Formation energy and mean nearest-neighbour distance across a set of crystals that contain selenium

The table lists 11 crystals that contain selenium together with their formation energy and mean nearest-neighbour distance, as calculated with r2SCAN+D3(BJ) in GPAW. The mean atomic mass is given by the formula of each crystal and is not an output of the calculations.

| crystal | structure | mean atomic mass (u) | formation energy (eV/atom) | mean nearest-neighbour distance (Å) |
|---|---|---|---|---|
| WTeSe | P-3m1 | 130.14 | -0.34 | 2.598 |
| HfTi3Se8 | P-3m1 | 79.49 | -1.36 | 2.566 |
| Bi8TeSe3 | P3m1 | 169.70 | -0.16 | 3.016 |
| Ti2Te5Se | Pm | 101.59 | -0.64 | 2.726 |
| TaInSe4 | P-6m2 | 101.94 | -0.53 | 2.669 |
| RuSe4 | C2/m | 83.39 | -0.20 | 2.423 |
| ZnCd3Se2S2 | Cmm2 | 78.08 | -0.81 | 2.445 |
| HfSeS | Cm | 96.51 | -1.73 | 2.576 |
| CuSe | P4/nmm | 71.26 | -0.10 | 2.413 |
| WMo3Se2S6 | Cm | 68.50 | -0.98 | 2.420 |
| TiPtSe3S | P3m1 | 85.32 | -0.92 | 2.489 |

Bi8TeSe3 comes out on top for mean nearest-neighbour distance with 3.016 Å, while CuSe sits at the bottom with 2.413 Å. On the whole, the mean atomic mass follows the mean nearest-neighbour distance upward, although some crystals may not fit the trend. Compare Ti2Te5Se with WTeSe. The mean nearest-neighbour distance is larger for Ti2Te5Se (2.726 Å against 2.598 Å), but the mean atomic mass of Ti2Te5Se is lower (101.59 u against 130.14 u).